## Calculated values: density and volume per atom of crystals of three elements

The table lists the calculated density and volume per atom of 17 crystals of three elements, obtained with GFN1-xTB in tblite 0.8.0. Unlike the other columns, the mean atomic mass follows directly from the formula.

| crystal | mean atomic mass (u) | density (g/cm³) | volume per atom (Å³) |
|---|---|---|---|
| GaB7P8 (Pmm2) | 24.57 | 2.3 | 17.642 |
| Al5B2P7 (Imm2) | 26.67 | 2.4 | 18.586 |
| Al3Ga2P5 (I-4m2) | 37.53 | 2.9 | 21.810 |
| NbSi7C8 (P3m1) | 24.10 | 3.4 | 11.603 |
| Si2GeC5 (Cm) | 23.61 | 4.0 | 9.896 |
| B4AsN3 (Cm) | 20.02 | 4.3 | 7.745 |
| Si2GeN4 (R3m) | 26.40 | 4.6 | 9.449 |
| In5P4N (R3m) | 71.20 | 4.8 | 24.808 |
| AlGa4As5 (I-4) | 68.05 | 4.8 | 23.550 |
| AlGa5As6 (P31m) | 68.76 | 4.8 | 23.617 |
| In5SbP4 (I-4m2) | 81.98 | 4.9 | 27.944 |
| Si2Ge3Sn3 (P3m1) | 78.77 | 4.9 | 26.595 |
| MgGa2O4 (R3m) | 32.54 | 5.0 | 10.820 |
| Ti4C3N (R-3m) | 30.19 | 5.2 | 9.665 |
| Zr2Se3S (P2_1) | 75.24 | 5.6 | 22.398 |
| Ti4MoN5 (C2/m) | 35.75 | 6.4 | 9.320 |
| W2SeS3 (P2/m) | 90.47 | 8.6 | 17.470 |

The volume per atom is largest for In5SbP4 (27.944 Å³) and smallest for B4AsN3 (7.745 Å³). In general, the volume per atom is larger for crystals whose mean atomic mass is higher. Compared with GaB7P8, Ti4MoN5 has the higher mean atomic mass (35.75 u against 24.57 u), yet its volume per atom is smaller, at 9.320 Å³ against 17.642 Å³. W2SeS3 is a further exception: its mean atomic mass is higher than that of AlGa4As5 (90.47 u vs. 68.05 u), yet its volume per atom is smaller than that of AlGa4As5 (17.470 Å³ vs. 23.550 Å³). For the 3 crystals that contain carbon, the mean volume per atom is 10.388 Å³, compared with 18.697 Å³ for the rest.